A comparison of density, volume per atom and formation energy among crystals that contain niobium

The table below lists the density, volume per atom and formation energy of 9 crystals that contain niobium, calculated with PBEsol in Quantum ESPRESSO. Keep in mind that the mean atomic mass is taken from the formula and is not an output of the calculations.

| crystal | structure | mean atomic mass (u) | density (g/cm³) | volume per atom (Å³) | formation energy (eV/atom) |
|---|---|---|---|---|---|
| NbCrS4 | Cmmm | 45.5 | 4.1 | 18.306 | −0.7601 |
| NbCu | NiAs type | 78.2 | 8.1 | 15.963 | 0.5810 |
| Nb3V | Fm-3m | 82.4 | 8.3 | 16.399 | 0.0492 |
| Nb2VN3 | Immm | 46.5 | 7.8 | 9.925 | −1.1835 |
| TiNbCN | Cm | 41.7 | 6.8 | 10.189 | −1.2229 |
| TiTaNbRu3 | Pmm2 | 104.2 | 11.5 | 15.017 | −0.4097 |
| Hf3Nb3CN5 | P4mm | 74.7 | 11.2 | 11.063 | −1.4549 |
| NbMoN2 | P-6 | 54.2 | 8.3 | 10.889 | −0.9350 |
| TiNbNi4 | F-43m | 62.6 | 8.5 | 12.291 | −0.2796 |

There is a general trend for the formation energy and the volume per atom to rise together, although it does not hold for every crystal. The trend has exceptions. NbCu has a higher formation energy than NbCrS4 (0.5810 eV/atom against −0.7601 eV/atom), yet its volume per atom, 15.963 Å³, is smaller than that of NbCrS4, 18.306 Å³. Likewise, Nb2VN3 has a higher formation energy than Hf3Nb3CN5 (−1.1835 eV/atom and −1.4549 eV/atom), and yet the volume per atom is smaller for Nb2VN3, with 9.925 Å³ as opposed to 11.063 Å³ for Hf3Nb3CN5.